# Calculated elastic constant C33, Young's modulus, elastic constant C13 and elastic constant C11 of crystals that contain aluminium

For 18 crystals that contain aluminium, the elastic constant C33, Young's modulus, elastic constant C13 and elastic constant C11 were calculated with PET-OMat-S using UPET. The results are given below.

| crystal | structure | C33 (GPa) | Young's modulus (GPa) | C13 (GPa) | C11 (GPa) |
|---|---|---|---|---|---|
| Al4GaB7N12 | P3m1 | 680 | 404.99 | 91.52 | 464.0 |
| Al2O3 | R-3c | 444 | 367.51 | 111.46 | 453.4 |
| AlGa2B3N6 | P3m1 | 655 | 332.95 | 97.08 | 379.8 |
| Y2Sc4AlN7 | R3m | 391 | 300.93 | 82.36 | 351.9 |
| Al3CuRu2 | P4/mmm | 285 | 233.60 | 96.34 | 267.3 |
| TiAl2Co4W | P4/mmm | 245 | 224.49 | 141.55 | 320.8 |
| Al2Ga2PN3 | P3m1 | 283 | 194.17 | 78.65 | 233.8 |
| Al3Ga2Ni5 | P4/mmm | 191 | 160.63 | 135.91 | 190.8 |
| TiAl2Ag | P4/mmm | 150 | 142.94 | 79.99 | 169.6 |
| Al4Ni3Cu2Ir | P3m1 | 272 | 126.81 | 84.77 | 206.2 |
| Al5NiRh4 | P4/m | 263 | 117.11 | 139.18 | 271.3 |
| AlNiAg | I4mm | 145 | 113.20 | 105.24 | 148.2 |
| Al3GaInP5 | R3m | 156 | 109.67 | 38.03 | 139.6 |
| Al4Ga3Sb5As2 | R3m | 103 | 73.33 | 24.86 | 92.4 |
| AlCdSbS | R3m | 94 | 57.40 | 27.27 | 80.8 |
| AlIn2Sb3 | I-4m2 | 57 | 51.96 | 31.18 | 70.9 |
| TiAl2GaSb4 | P-4m2 | 70 | 42.46 | 40.58 | 75.1 |
| LiAlTe2 | I-42d | 39 | 34.59 | 23.96 | 39.5 |

The elastic constant C33 is mostly higher where the elastic constant C11 is higher, though not in every case. The tendency does not hold for TiAl2Co4W and Al2Ga2PN3. The elastic constant C11 of TiAl2Co4W is higher, 320.8 GPa against 233.8 GPa, but its elastic constant C33, 245 GPa, is lower than that of Al2Ga2PN3, 283 GPa. The highest elastic constant C33 in the table belongs to Al4GaB7N12, at 680 GPa. The lowest elastic constant C33 belongs to LiAlTe2, at 39 GPa. For the 4 crystals that contain nitrogen, the mean elastic constant C33 is 502 GPa. For the remaining crystals it is 180 GPa.